## Table of band gaps for crystals of space group C2/m

Calculations with r2SCAN in GPAW gave the band gaps of 7 crystals of space group C2/m shown in the table. Before the property calculations, each structure was relaxed with LDA. Unlike the other columns, mean atomic mass does not come from the calculations but from the formula.

| crystal | mean atomic mass (u) | band gap (eV) |
|---|---|---|
| WMoSi2Ge2 | 80.20 | 0.000 |
| Ba4HfSnO8 | 69.61 | 3.908 |
| Ba4ZrSnO8 | 63.37 | 3.942 |
| Li5AuCl6 | 37.03 | 3.586 |
| Al5Co2 | 36.11 | 0.000 |
| Sc2AlN3 | 26.49 | 0.688 |
| Li2MnO3 | 19.47 | 2.859 |

The values of mean atomic mass give no clear indication of band gap here. The 3 crystals that contain oxygen have a mean band gap of 3.570 eV. For the others, the mean is 1.069 eV.